Crystals of three elements compared by maximum zone-centre phonon frequency without LO shift and elastic constant C11

Below are maximum zone-centre phonon frequency without LO shift and elastic constant C11 for 13 crystals of three elements. All numbers come from SevenNet-l3i5 calculations run in SevenNet.

| crystal | structure | max. phonon at Γ, no LO shift (cm⁻¹) | C11 (GPa) |
|---|---|---|---|
| VNi3N | Pm-3m | 375.5 | 304 |
| Al2AsP | R-3m | 292.8 | 133 |
| Al4CuRu | R-3m | 268.7 | 122 |
| HfTiO2 | P-6 | 590.0 | 304 |
| Co2MoSi | Heusler | 156.4 | 223 |
| Al3Cu3Ru2 | P-6m2 | 388.3 | 176 |
| MgSc2O4 | R3m | 613.7 | 242 |
| PtSiPb | half-Heusler | 132.0 | 114 |
| Ru8Si7Ge | R3 | 441.0 | 229 |
| Ta2Mo3C5 | P-6m2 | 692.2 | 470 |
| CuBiO2 | P4mm | 345.7 | 119 |
| MnNi6Pt | P4/mmm | 270.3 | 252 |
| ScGaN2 | P4/mmm | 512.8 | 389 |

Between PtSiPb (132.0 cm⁻¹) and Ta2Mo3C5 (692.2 cm⁻¹) lies the whole spread of maximum zone-centre phonon frequency without LO shift in this table. A higher elastic constant C11 tends to come with a higher maximum zone-centre phonon frequency without LO shift in this set.

Co2MoSi and CuBiO2 go against this: Co2MoSi has the higher elastic constant C11 (223 GPa against 119 GPa), yet its maximum zone-centre phonon frequency without LO shift is lower, 156.4 cm⁻¹ against 345.7 cm⁻¹. MnNi6Pt is a further exception: its elastic constant C11 of 252 GPa is higher than the 176 GPa of Al3Cu3Ru2, yet its maximum zone-centre phonon frequency without LO shift, 270.3 cm⁻¹, is lower than that of Al3Cu3Ru2 (388.3 cm⁻¹).